## Calculated lattice parameter c and minimum optical phonon frequency of crystals of space group Cmmm that contain gallium

Below are 9 crystals of space group Cmmm that contain gallium with their lattice parameter c and minimum optical phonon frequency. The values come from PET-OMAD-S calculations in UPET 0.3.1.

| crystal | c (Å) | min. optical phonon at Γ (cm⁻¹) |
|---|---|---|
| Ti4Al3Ga | 4.01 | 144.64 |
| YGa2Pd | 3.98 | 54.83 |
| VGaS4 | 3.40 | -85.06 |
| Sc7GaN8 | 3.14 | 94.62 |
| ScAlGa2N4 | 3.01 | 141.68 |
| Hf2AlGa | 3.01 | 55.04 |
| VGaO4 | 2.86 | -353.14 |
| MgGa2As2 | 2.75 | -120.02 |
| LiGa2As2 | 2.71 | -196.93 |

At 144.64 cm⁻¹, the minimum optical phonon frequency of Ti4Al3Ga is the highest in the table. That of VGaO4, -353.14 cm⁻¹, is the lowest. On the whole, the minimum optical phonon frequency is higher where the lattice parameter c is larger.

The tendency does not hold for YGa2Pd and ScAlGa2N4. Although YGa2Pd has the larger lattice parameter c of the two (3.98 Å, 3.01 Å), its minimum optical phonon frequency of 54.83 cm⁻¹ is lower than the 141.68 cm⁻¹ of ScAlGa2N4. Averaged over the 3 crystals that contain aluminium, the minimum optical phonon frequency is 113.79 cm⁻¹, against -100.95 cm⁻¹ for the rest. A negative frequency in the table stands for an imaginary phonon mode, so the structure is not stable in the form considered.